**Calculated volume per atom, density and Fermi velocity of crystals that contain palladium**

The values in the table below are the volume per atom, density and Fermi velocity of 7 crystals that contain palladium, calculated with PBE using GPAW. The mean atomic mass follows from the formula of each crystal and is not one of the calculated results.

| crystal | structure | volume per atom (Å³) | density (g/cm³) | mean atomic mass (u) | mean Fermi velocity (×10⁵ m/s) |
|---|---|---|---|---|---|
| Pd3Ge | Cu3Au type | 15.19 | 10.71 | 98 | 2.5 |
| Ni2Pd | CdI2 type | 12.61 | 9.82 | 75 | 2.6 |
| Pd3Pt | Cu3Au type | 15.35 | 13.91 | 129 | 2.6 |
| FePd | R-3m | 13.96 | 9.65 | 81 | 3.7 |
| CoPd | P-3m1 | 13.38 | 10.26 | 83 | 3.7 |
| KInPd | half-Heusler | 28.95 | 4.98 | 87 | 4.9 |
| LiPd | WC type | 14.20 | 6.63 | 57 | 7.4 |

The density and the Fermi velocity broadly run against each other here, so that a higher density usually comes with a lower Fermi velocity. An example that does not follow the pattern is Pd3Pt, whose density of 13.91 g/cm³ exceeds the 10.71 g/cm³ of Pd3Ge, while the Fermi velocity of Pd3Pt (2.6 ×10⁵ m/s) is higher than that of Pd3Ge (2.5 ×10⁵ m/s).